**Crystals of four elements, elastic constant C11, effective hole mass, effective electron mass and elastic constant C44**

The table lists elastic constant C11, effective hole mass, effective electron mass and elastic constant C44 for 10 crystals of four elements, all computed with HSE06 in the unnamed code.

```
crystal     structure  C11 (GPa)  hole mass (mₑ)  electron mass (mₑ)  C44 (GPa)
Ca2GaAgSe4      I-42m         46            2.10               0.224        6.3
NaZn2AlTe4      I-42m         53            0.36               0.155       18.1
Zn2AlAgTe4      I-42m         65            0.31               0.130       28.3
Mg2GaAgSe4      I-42m         68            0.58               0.172       25.0
MgSn3C4N8        R-3m         91            0.53               0.550       20.2
MgZn3C4N8        R-3m        150            0.68               0.590       11.3
SrMnTeO6         P312        250            2.88               2.113       43.0
YInCO          P6_3mc        267            0.52               0.298       61.9
YGaCO          P6_3mc        308            0.46               0.582       96.2
YAlCO          P6_3mc        310            0.60               0.467      116.0
```

A higher elastic constant C11 usually goes with a higher elastic constant C44. MgZn3C4N8 and Zn2AlAgTe4 go against this: MgZn3C4N8 has the higher elastic constant C11 (150 GPa vs 65 GPa), yet its elastic constant C44 is lower (11.3 GPa vs 28.3 GPa). YAlCO 116.0 GPa, YGaCO 96.2 GPa, YInCO 61.9 GPa: the elastic constant C44 decreases at each step down the group. YAlCO has the highest elastic constant C44 (116.0 GPa), Ca2GaAgSe4 the lowest (6.3 GPa). The 3 crystals that contain yttrium have a mean elastic constant C44 of 91.4 GPa, the others 21.7 GPa.